### Minimum direct gap, ionisation energy and electron affinity of films that contain phosphorus

Below are 11 films that contain phosphorus with their minimum direct gap, ionisation energy and electron affinity, calculated with HSE06@PBE using GPAW. The crystal structures were relaxed beforehand with PBEsol.

| crystal | crystal structure | film | minimum direct gap (eV) | ionisation energy (eV) | electron affinity (eV) |
|---|---|---|---|---|---|
| CaLiP(10-10) | P-62m | 12.0 Å | 1.6 | 3.294 | 1.7 |
| Na4HgP2(11-20) | R-3m | 5.0 Å | 1.6 | 3.338 | 2.0 |
| B2PN(11-20) | R3m | 8.7 Å | 1.9 | 5.220 | 4.1 |
| Al2SbP(11-20) | P3m1 | 10.2 Å | 1.7 | 5.231 | 3.8 |
| In3AsP2(100) | I-4m2 | 8.4 Å | 1.7 | 5.444 | 3.7 |
| InP(110) | zinc blende | 10.4 Å | 1.8 | 5.567 | 3.9 |
| In2AsP(110) | I-42d | 4.2 Å | 2.3 | 5.577 | 3.3 |
| Ga3As2P(10-10) | – | 10 Å, P at the surface | 1.8 | 5.588 | 3.8 |
| AlIn2P3(11-20) | P3m1 | 8.1 Å | 2.3 | 5.851 | 3.8 |
| Al2GaAsP2(11-20) | P3m1 | 5.9 Å | 1.1 | 5.898 | 4.9 |
| Al4GaP5(100) | I-4 | 17.3 Å | 1.8 | 5.983 | 4.5 |

Crystals with a higher ionisation energy tend to have a larger electron affinity as well. The tendency does not hold for In2AsP(110) and B2PN(11-20). With 5.577 eV, In2AsP(110) has a higher ionisation energy than B2PN(11-20) (5.220 eV), while its electron affinity, 3.3 eV, is smaller than that of B2PN(11-20) (4.1 eV). In the table, 3 crystals contain gallium. Their mean electron affinity is 4.4 eV, compared with 3.3 eV for the rest. The electron affinity is largest for Al2GaAsP2(11-20) (4.9 eV) and smallest for CaLiP(10-10) (1.7 eV).